What follows are 7 crystals of space group Cm that contain phosphorus with their Young's modulus, volume per atom, Poisson's ratio and Debye temperature. Every value comes from our own PET-MAD-S 1.6+D3(BJ) calculations in UPET.

| crystal | Young's modulus (GPa) | volume per atom (Å³) | Poisson's ratio | elastic Debye temperature (K) |
|---|---|---|---|---|
| In4SbAs2P | 63.8 | 28.8 | 0.3094 | 228.73 |
| In3AsP2 | 74.8 | 26.2 | 0.3048 | 265.97 |
| Al4SbAs2P | 94.9 | 23.5 | 0.2625 | 372.00 |
| Ga4SbAs2P | 99.4 | 23.2 | 0.2438 | 320.88 |
| Al3AsP2 | 115.1 | 21.0 | 0.2577 | 478.81 |
| Al6Ga2P7N | 135.4 | 18.8 | 0.2551 | 532.86 |
| Al2B3As3P2 | 183.1 | 15.8 | 0.2070 | 576.32 |

The volume per atom ranges from 15.8 Å³ for Al2B3As3P2 up to 28.8 Å³ for In4SbAs2P. If one crystal has a greater Young's modulus than another here, it has a smaller volume per atom, in every case. For the 4 entries that contain aluminium, the mean volume per atom comes to 19.8 Å³. For all other entries it is 26.1 Å³.